### Calculated change in volume per atom, density of states near the Fermi level and distance to the site's neighbours of point defects in crystals that contain silicon

The table lists the change in volume per atom, density of states near the Fermi level and distance to the site's neighbours of 10 point defects in crystals that contain silicon. All values were calculated with r2SCAN+D3(BJ)-ATM in the unnamed plane-wave code.

| crystal | crystal structure | defect | change in volume (%) | DOS within 0.4 eV of the Fermi level (states/eV per atom) | mean distance to neighbours (Å) |
|---|---|---|---|---|---|
| Si3Ge2C | Cm | B-doped, cell of 36 atoms | -2.7 | 0.063 | 1.6846 |
| Si3C | Imm2 | 1.85% B | -1.3 | 0.096 | 1.7254 |
| TaSiC2 | P3m1 | Al-doped, cell of 32 atoms | 0.9 | 0.179 | 2.0208 |
| NbWSi2C4 | P3m1 | N-doped, cell of 32 atoms | -0.6 | 0.303 | 2.0505 |
| Si5Ge2SnC4 | P3m1 | 20% Ga | 1.8 | 0.096 | 2.0636 |
| WSiC2 | P3m1 | 16.7% Sc | 1.9 | 0.347 | 2.1381 |
| ZrHfTi2Si8 | Cm | 12.5% Ta | 0.2 | 0.284 | 2.6886 |
| ScZnSi | P-6m2 | 16.7% Ti | -2.5 | 0.370 | 2.8476 |
| Ti3IrSi4 | Pm | 12.5% Bi | 8.6 | 0.547 | 2.9109 |
| ThCu2Si2 | I4/mmm | Sr-doped, cell of 25 atoms | 0.6 | 0.239 | 3.1701 |

The distance to the site's neighbours ranges from 1.6846 Å for B-doped Si3Ge2C to 3.1701 Å for Sr-doped ThCu2Si2. There is a broad trend in the table. A higher density of states near the Fermi level tends to go with a larger distance to the site's neighbours, though not in every case. Not every crystal fits. WSiC2 with 16.7% Sc has the higher density of states near the Fermi level (0.347 states/eV per atom, against 0.239 states/eV per atom for Sr-doped ThCu2Si2) but the smaller distance to the site's neighbours (2.1381 Å, against 3.1701 Å).